**Crystals that contain aluminium: mean nearest-neighbour distance and birefringence**

The mean nearest-neighbour distance and birefringence below were calculated for 9 crystals that contain aluminium with PBEsol, using VASP.

| crystal | structure | mean nearest-neighbour distance (Å) | birefringence, extraordinary less ordinary index |
|---|---|---|---|
| ScAlN2 | R3m | 1.95 | -0.058 |
| ScAl2InN4 | I-4 | 1.96 | -0.054 |
| NaAlTe2 | I-42d | 2.74 | -0.019 |
| MgAl4PbO8 | F-43m | 1.97 | 0.000 |
| Al2AsP | R3m | 2.39 | 0.000 |
| Cs2AlAgF6 | Fm-3m | 2.15 | 0.000 |
| SrLaAlO4 | I4mm | 2.08 | 0.023 |
| LaAl2BiO6 | R32 | 2.01 | 0.031 |
| Al6AsN5 | P31m | 1.94 | 0.091 |

In this table, birefringence and mean nearest-neighbour distance show no clear relation. The highest birefringence belongs to Al6AsN5 at 0.091, the lowest birefringence to ScAlN2 at -0.058.

Calculations like these leave open whether all the crystals can be made. Some of them exist only on paper.